The table below gives the work function and density of states near the Fermi level of 9 films that contain vanadium. All values come from PBEsol calculations carried out in VASP 6.6.1.

| crystal | crystal structure | film | work function (eV) | DOS within 0.2 eV of the Fermi level (states/eV per atom) |
|---|---|---|---|---|
| TiVSi2Ge2(100) | C2 | 8.3 Å | 4.335 | 0.650 |
| VWN2(100) | Imm2 | 5.6 Å | 4.503 | 0.682 |
| TiVSi2(100) | Immm | 6.8 Å | 4.074 | 0.793 |
| NbVC(010) | P2_1/m | 7.5 Å | 3.510 | 0.798 |
| VW(010) | Cmmm | 11.0 Å | 4.885 | 0.872 |
| VCoB2(100) | I-4m2 | 4.4 Å | 4.643 | 0.909 |
| VIr3(100) | I4/mmm | 7.6 Å | 5.087 | 0.968 |
| VPt2(010) | Immm | 7.6 Å | 4.857 | 1.129 |
| VNiPt(110) | Pmmm | 8.5 Å | 5.132 | 1.130 |

Among these crystals, VNiPt(110) has the largest work function, 5.132 eV, and NbVC(010) the smallest, 3.510 eV. A higher density of states near the Fermi level tends to go with a larger work function in this table. NbVC(010) and TiVSi2Ge2(100) depart from the trend. With a density of states near the Fermi level of 0.798 states/eV per atom, NbVC(010) exceeds TiVSi2Ge2(100) (0.650 states/eV per atom), yet the work function of NbVC(010), 3.510 eV, is smaller than that of TiVSi2Ge2(100), 4.335 eV.